Calculations with LDA+U in SIESTA gave the minimum direct gap and effective electron mass listed here for 11 crystals that contain oxygen. Structural relaxation had been done separately, with PBE. The mean atomic mass was not a calculated result but followed from the formula.

```
crystal      structure  mean atomic mass (u)  minimum direct gap (eV)  electron mass (mₑ)
TiO2            P3_221                 26.62                     3.78               1.394
ZrHf3O8             P1                 62.89                     3.72               1.465
SrCaZr2O6       P4/mmm                 40.61                     3.48               0.492
ZrHfSi2N4O2         P1                 41.39                     2.75               1.173
SnSiO4           F-43m                 35.13                     2.51               0.478
K2TiWO6            R3m                 40.59                     2.12               1.033
BiAsO4            Cmcm                 57.98                     2.08               0.479
SnO2            P3_221                 50.24                     1.69               0.359
HfSi2PbN4O2         P1                 52.99                     1.41               0.881
AlInCu2O4         Imm2                 41.61                     1.19               0.443
HfGeSn2O8         P2/m                 51.38                     0.93               0.216
```

- Crystals with a larger effective electron mass mostly had a larger minimum direct gap as well.
- One exception was HfSi2PbN4O2: its effective electron mass was larger than that of SnSiO4 (0.881 mₑ against 0.478 mₑ), yet its minimum direct gap was smaller (1.41 eV against 2.51 eV).
- For minimum direct gap, the extremes were TiO2 at 3.78 eV and HfGeSn2O8 at 0.93 eV.
- Averaged over the 3 crystals that contain zirconium, the minimum direct gap was 3.32 eV, compared with 1.96 eV for the others.